Collected below are the minimum direct gaps of 10 crystals of four elements, obtained from PBEsol calculations carried out with FLEUR. For the structures themselves, a prior relaxation with LDA was used. Only the mean atomic mass is independent of the calculations. It is obtained from the formula of each crystal.

| crystal | structure | mean atomic mass (u) | minimum direct gap (eV) |
|---|---|---|---|
| Cs2LiYF6 | Fm-3m | 47.6 | 7.88 |
| Cs2RbYF6 | Fm-3m | 55.4 | 6.55 |
| LaYSc2O6 | P-3m1 | 41.4 | 3.30 |
| La2ScGaO6 | P4/mmm | 48.8 | 2.84 |
| KLaTi2O6 | P4/mmm | 37.0 | 2.07 |
| ScGaCu2O4 | P-3m1 | 38.2 | 1.74 |
| CsPbBr2Cl | P4/mmm | 107.1 | 1.25 |
| Mg2ZrSnO6 | P4/mmm | 35.5 | 1.02 |
| Mg2ZnCdO4 | P3m1 | 36.3 | 0.98 |
| Pb4Te2SeS | R3m | 149.4 | 0.34 |

No clear relation between minimum direct gap and mean atomic mass emerges from this table. Of the crystals listed, 3 contain yttrium. Their mean minimum direct gap is 5.91 eV, against 1.46 eV for the remainder. Within this set, Cs2LiYF6 shows the largest minimum direct gap and Pb4Te2SeS the smallest.